This section reports elastic constant C11 and density of 11 crystals that contain mercury, computed with PET-OMat-S in UPET 0.3.1.

| crystal | structure | C11 (GPa) | density (g/cm³) |
|---|---|---|---|
| TiVHg | I4mm | 195.10 | 9.64 |
| HgSnN2 | P3m1 | 138.53 | 8.50 |
| ZnFe2HgSb4 | P-3m1 | 123.75 | 8.62 |
| Al4HgAs4Se | R3m | 110.61 | 4.62 |
| Cd4HgSe4S | R3m | 70.33 | 5.66 |
| Cu2HgGeTe4 | I-42m | 61.70 | 6.39 |
| Hg3Te2S | P3m1 | 56.69 | 7.33 |
| Ga2HgS4 | I-4 | 54.14 | 4.69 |
| MnHg3 | P4/mmm | 51.41 | 12.69 |
| HgPbTeS | P3m1 | 45.62 | 6.57 |
| Ca2HgSb | Heusler | 28.89 | 5.92 |

The density and the elastic constant C11 show no consistent trend with respect to each other here. Of the crystals listed, MnHg3 has the highest density, at 12.69 g/cm³, and Al4HgAs4Se the lowest, at 4.62 g/cm³.